## Comparing crystals that contain tungsten by Debye temperature, maximum zone-centre phonon frequency without LO shift, shear modulus and volume per atom

None of the numbers below were measured. The Debye temperature, maximum zone-centre phonon frequency without LO shift, shear modulus and volume per atom of these 19 crystals that contain tungsten were calculated with PET-OMat-S in UPET.

```
crystal           elastic Debye temperature (K)  max. phonon at Γ, no LO shift (cm⁻¹)  shear modulus (GPa)  volume per atom (Å³)
TiW2CN2 (P-6m2)                           660.1                                683.28                233.3                  10.3
NiPd2WSi2 (P3m1)                          211.3                                284.63                 23.0                  13.7
Hf2TaWN2 (P4mm)                           324.8                                491.71                 81.4                  14.2
NaLaW2Se8 (I-4)                           138.5                                297.46                  8.9                  28.8
VWSi (I4mm)                               393.8                                352.54                 83.9                  14.1
Ti2TaAl2W3 (C2)                           331.9                                322.37                 71.7                  16.2
CrW3CN3 (Pm)                              526.5                                723.73                159.1                  10.0
VWB2 (Amm2)                               673.6                                696.41                208.3                   9.8
HfWSi (Ima2)                              328.9                                400.82                 83.0                  16.4
V3Ga2WC2 (P3m1)                           530.4                                673.15                116.1                  12.4
TaNbWMo3 (Cmm2)                           340.2                                236.17                 83.8                  16.6
Ta3WO8 (Pmmm)                             414.8                                760.33                 79.0                  12.2
NbWSi (P-62m)                             424.4                                462.86                110.2                  15.7
Ta5W2C7 (R-3m)                            505.0                                660.27                167.6                  11.0
NbWMo2 (P2/m)                             374.6                                253.00                 96.5                  16.4
TiTaWC3 (I4mm)                            585.0                                690.29                176.1                  10.7
NbW3C2N2 (Pmm2)                           623.4                                714.68                234.8                  10.7
HfWN2O2 (Pc)                              482.4                                830.93                110.4                  11.1
WMoSi2Ge2 (Amm2)                          520.7                                352.30                137.5                  14.5
```

Here maximum zone-centre phonon frequency without LO shift and volume per atom pull in opposite directions. Where the maximum zone-centre phonon frequency without LO shift is higher, the volume per atom is usually smaller. Compare HfWSi with NiPd2WSi2. HfWSi has a higher maximum zone-centre phonon frequency without LO shift, 400.82 cm⁻¹ against 284.63 cm⁻¹, and still its volume per atom, at 16.4 Å³, is larger than that of NiPd2WSi2, at 13.7 Å³. The same thing happens with Ta3WO8 and TiW2CN2. With 760.33 cm⁻¹, Ta3WO8 has the higher maximum zone-centre phonon frequency without LO shift of the two (TiW2CN2 has 683.28 cm⁻¹), and still its volume per atom is larger, at 12.2 Å³ against 10.3 Å³ for TiW2CN2.